Below are formation energy, longitudinal speed of sound and lattice parameter a of 10 crystals of space group P6_3/mmc that contain tin. They come from MACE-MPA-0 calculations run in MACE.

```
crystal,formation energy (eV/atom),longitudinal speed of sound (km/s),a (Å)
ScAuSn,-0.6113,4.004,4.70
ZrNi2Sn,-0.5553,5.592,4.28
SrLiSn,-0.5324,3.445,5.12
SrInSn,-0.5160,3.404,4.83
SrAlSn,-0.4488,4.249,4.60
SrSnPb,-0.4112,2.631,4.79
LiCuSn,-0.2237,3.744,4.53
Na2AgSn,-0.1642,3.215,4.89
Mg3Sn,-0.1136,4.148,6.36
Cu3Sn,0.0057,4.123,5.54
```

Of all entries, ZrNi2Sn has the highest longitudinal speed of sound (5.592 km/s). SrSnPb has the lowest (2.631 km/s). The longitudinal speed of sound and the lattice parameter a show no clear relation in this table.